## The volume per atom, density and density of states near the Fermi level of crystals of space group P3m1

The table below lists the volume per atom, density and density of states near the Fermi level of 8 crystals of space group P3m1, calculated with revTPSS in VASP 6.6.1.

```
crystal   volume per atom (Å³)  density (g/cm³)  DOS within 0.2 eV of the Fermi level (states/eV per atom)
Ga2AsN                    16.7            5.663                                                       0.14
TiNbWN3                   10.1           10.030                                                       0.42
TiNbMoN3                  10.1            7.649                                                       0.44
Ga2SbP                    24.4            4.981                                                       0.04
GaIn2Sb3                  33.0            5.581                                                       0.04
HfW2CN2                   10.7           15.096                                                       0.43
Si5C                      16.6            2.542                                                       0.12
TiNbCrN3                   9.7            6.711                                                       0.35
```

In the sequence TiNbCrN3 0.35 states/eV per atom, TiNbMoN3 0.44 states/eV per atom, TiNbWN3 0.42 states/eV per atom, where only one element changes down a group, the density of states near the Fermi level rises at some steps and falls at others. The density of states near the Fermi level and the density tend to increase together: crystals with a higher density of states near the Fermi level mostly show a higher density. The tendency does not hold for Si5C and GaIn2Sb3. The density of states near the Fermi level is 0.12 states/eV per atom for Si5C and 0.04 states/eV per atom for GaIn2Sb3, but the density of Si5C, 2.542 g/cm³, is lower than the 5.581 g/cm³ of GaIn2Sb3. Among the 5 crystals that contain nitrogen, the density of states near the Fermi level averages 0.36 states/eV per atom, whereas the remaining crystals average 0.07 states/eV per atom.